**Calculated mean nearest-neighbour distance and surface energy for films with (100) faces**

The 15 films with (100) faces in this table are compared by mean nearest-neighbour distance and surface energy. The calculations used PET-OMat-S and were run in UPET.

| crystal | crystal structure | film | mean nearest-neighbour distance (Å) | surface energy (J/m²) |
|---|---|---|---|---|
| Mn2Fe2Co(100) | C2/m | 11.5 Å | 2.42 | 2.70 |
| FeP(100) | Pnma | 7.6 Å | 2.24 | 2.32 |
| ScTaRu2Si2(100) | Pmn2_1 | 8.0 Å | 2.48 | 2.31 |
| WMoSi4(100) | C2/m | 11.7 Å | 2.56 | 2.19 |
| Ni2Cu5(100) | C2/m | 4.1 Å | 2.44 | 1.87 |
| NiSi(100) | Pmmn | 8.8 Å | 2.32 | 1.61 |
| LuCrO3(100) | Pnma | 11.0 Å | 2.01 | 1.59 |
| Nb4CN2(100) | I-4m2 | 6.6 Å | 2.13 | 1.47 |
| WSnO4(100) | Cmmm | 6.8 Å | 2.00 | 1.30 |
| NiPdSi2(100) | Pmn2_1 | 5.1 Å | 2.31 | 1.29 |
| NiPdRuSi6(100) | I4mm | 3.9 Å | 2.36 | 1.11 |
| InNi2Sb(100) | Pmn2_1 | 7.7 Å | 2.52 | 1.04 |
| YSc2InN4(100) | I-4m2 | 11.6 Å | 2.24 | 0.89 |
| LiLaBi2(100) | P4/nmm | 4.5 Å | 2.93 | 0.62 |
| ZrWTe8(100) | P422 | 13.0 Å | 2.87 | 0.06 |

The mean nearest-neighbour distance is largest for LiLaBi2(100) (2.93 Å) and smallest for WSnO4(100) (2.00 Å). The table shows no clear relation between mean nearest-neighbour distance and surface energy.